Calculations with SevenNet-l3i5 in SevenNet gave Debye temperature, maximum zone-centre phonon frequency without LO shift and bulk modulus for 8 crystals that contain silicon. The table collects the results.

\begin{tabular}{lrrr}
\hline
crystal & elastic Debye temperature (K) & max. phonon at Γ, no LO shift (cm⁻¹) & bulk modulus (GPa) \\
\hline
SiC (zinc blende) & 946 & 694.1 & 196.50 \\
Si8Ge3C5 (Pm) & 514 & 889.0 & 125.29 \\
Hf3Ti3Si2C4 (P3m1) & 497 & 634.9 & 175.98 \\
TiCoNiSi6 (Imm2) & 446 & 448.0 & 136.09 \\
Zn4SiGeO8 (I-4) & 431 & 849.8 & 125.28 \\
Zr2TiWSi4 (Pm) & 415 & 430.1 & 160.70 \\
TaW3Si6Ge2 (C2/m) & 412 & 419.3 & 213.48 \\
WSiGe (Cm) & 396 & 437.8 & 200.33 \\
\hline
\end{tabular}

At 946 K, SiC has the highest Debye temperature in the table. At the other end stands WSiGe, with 396 K. In most pairs of crystals, the one with the higher maximum zone-centre phonon frequency without LO shift also has the higher Debye temperature. Compare Zn4SiGeO8 with Hf3Ti3Si2C4. The maximum zone-centre phonon frequency without LO shift of Zn4SiGeO8 is higher: 849.8 cm⁻¹ against 634.9 cm⁻¹. The Debye temperature of Zn4SiGeO8 is lower: 431 K against 497 K. Some crystals in this set exist only on paper. Calculations of this kind cannot tell which ones can be made.